### Band gap on the k-point mesh and volume per atom for crystals that contain vanadium

VASP 6.6.1 was used with PBE+U to calculate the band gap on the k-point mesh and volume per atom of the 11 crystals that contain vanadium tabulated below. Zero stands for any gap under 0.1 eV.

| crystal | structure | gap on the k-point mesh (eV) | volume per atom (Å³) |
|---|---|---|---|
| RbVMo2O8 | C2/m | 1.9 | 18.8 |
| BaV2Zn2O8 | P-3m1 | 3.6 | 18.2 |
| V3In2O8 | P4bm | 2.0 | 17.9 |
| RbVB2O6 | Pmn2_1 | 2.5 | 14.4 |
| V2Mn2O3F9 | P1 | 0.9 | 13.6 |
| Pr2VFeO6 | P2_1/c | 1.3 | 12.4 |
| V6AgO15F | Amm2 | 0.0 | 11.6 |
| VMn4O8 | C2/m | 0.8 | 11.2 |
| VAl3Ag4O8 | R-3m | 0.1 | 11.2 |
| NdV4Mn3O12 | C2/m | 0.5 | 10.9 |
| Li2V3FeO8 | Cmc2_1 | 1.2 | 10.4 |

Crystals with a larger band gap on the k-point mesh generally also have a larger volume per atom, although the pattern is not without exceptions. Li2V3FeO8 and V6AgO15F go against this tendency. The band gap on the k-point mesh of Li2V3FeO8 is larger (1.2 eV compared with 0.0 eV), but its volume per atom, at 10.4 Å³, is smaller than the 11.6 Å³ of V6AgO15F. The values of volume per atom span from 10.4 Å³ (Li2V3FeO8) up to 18.8 Å³ (RbVMo2O8).